Surface energy and mean nearest-neighbour distance, calculated for films with (001) faces

Calculated with PBEsol in Quantum ESPRESSO 7.5, the surface energy and mean nearest-neighbour distance of 11 films with (001) faces are listed here.

```
crystal       crystal structure    film  surface energy (J/m²)  mean nearest-neighbour distance (Å)
ZrTiO4(001)                P2_1  10.2 Å                    2.5                               1.9287
CsCl(001)             rock salt  13.8 Å                    0.1                               3.3997
HfN(001)              rock salt   9.1 Å                    1.8                               2.1769
RbAuTe(001)                Pmma  14.4 Å                    0.1                               2.9556
NbAlO4(001)                C2/m  12.3 Å                    0.8                               1.8639
YN(001)               rock salt  12.1 Å                    1.1                               2.3535
Ta2B(001)                  Pbcn   8.4 Å                    3.4                               2.2109
ScSe(001)             rock salt  21.6 Å                    0.4                               2.6578
Ti2N(001)              I4_1/amd  11.0 Å                    2.2                               2.0365
LiBr(001)             rock salt  13.5 Å                    0.1                               2.6461
Pb3SeS2(001)               Immm   6.3 Å                    0.7                               2.9177
```

- As a rule, though not in every case, the crystals with a larger mean nearest-neighbour distance have a lower surface energy.
- An exception is Ta2B(001). Its mean nearest-neighbour distance, 2.2109 Å, is larger than that of NbAlO4(001), 1.8639 Å, but its surface energy, 3.4 J/m², is higher than the 0.8 J/m² of NbAlO4(001).
- HfN(001) and Ta2B(001) have nearly the same mean nearest-neighbour distance, 2.1769 Å and 2.2109 Å, but clearly different surface energies, 1.8 J/m² and 3.4 J/m².